**Computed effective electron mass, band gap and effective hole mass for crystals that contain germanium**

The table lists the effective electron mass, band gap and effective hole mass of 10 crystals that contain germanium, calculated with LDA in CP2K. The crystal structures used here had previously been relaxed with rev-vdW-DF2.

```
crystal     structure  electron mass (mₑ)  band gap (eV)  hole mass (mₑ)
MgGeO2         P4/nmm                 0.5           1.32            1.16
GeO            Cmc2_1                 0.4           1.71            1.14
GeSnO2           Aem2                 0.4           1.42            1.05
GeSnO2             Cm                 0.3           1.49            1.05
MgGeO2           C2/m                 0.5           2.12            0.68
Sc2Ge2Te5       P-3m1                 0.5           0.61            0.64
GeSb2Te2S2        R3m                 0.2           0.47            0.38
Ge7SnSe8           Cm                 0.2           0.58            0.34
Ge8Te4Se3S         Pm                 0.2           0.31            0.27
ScGe2SbTe5       P3m1                 0.4           0.38            0.11
```

Effective hole mass and band gap are positively correlated in this set: crystals whose effective hole mass is larger mostly have a larger band gap. The trend does not hold for MgGeO2 (P4/nmm) and MgGeO2 (C2/m). Although the effective hole mass of MgGeO2 (P4/nmm), 1.16 mₑ, is larger than that of MgGeO2 (C2/m), 0.68 mₑ, the band gap of MgGeO2 (P4/nmm) (1.32 eV) is smaller than that of MgGeO2 (C2/m) (2.12 eV).